The following data cover 14 crystals that contain molybdenum. Their minimum direct gap and volume per atom were calculated with r2SCAN+D3(BJ), using VASP. Unlike the other values, the mean atomic mass is fixed by the formula and was not calculated.

```
crystal           minimum direct gap (eV)  volume per atom (Å³)  mean atomic mass (u)
MoO3 (Ama2)                         3.426                  15.2                    36
MoS2 (R3m)                          1.812                  17.8                    53
W2MoSe3S3 (Cm)                      1.661                  19.3                    89
WMo3S8 (Imm2)                       1.659                  17.9                    61
MoSeS (P6_3mc)                      1.633                  19.1                    69
WMo3Se2S6 (Cm)                      1.570                  18.5                    68
Mo2SeS3 (P2_1/m)                    1.549                  18.6                    61
WMo2Se3S3 (Cm)                      1.531                  19.3                    79
WMoSe4 (Cm)                         1.467                  20.5                    99
WMoSe4 (C2/m)                       1.445                  20.5                    99
Mo3SnS8 (P-6m2)                     1.427                  18.9                    55
WMoSe4 (Pmmn)                       1.342                  20.5                    99
Mo2SeS3 (P-3m1)                     1.019                  18.5                    61
Mo2TeSe3 (Imm2)                     0.957                  21.7                    93
```

Of the crystals listed, Mo2TeSe3 has the largest volume per atom (21.7 Å³) and MoO3 the smallest volume per atom (15.2 Å³). Crystals with a larger volume per atom tend to have a higher mean atomic mass as well.

Mo3SnS8 is an exception: its volume per atom is larger than that of WMo3Se2S6 (18.9 Å³ against 18.5 Å³), yet its mean atomic mass is lower (55 u against 68 u). For the 10 crystals that contain selenium, the volume per atom averages 19.6 Å³. The remaining entries average 17.4 Å³.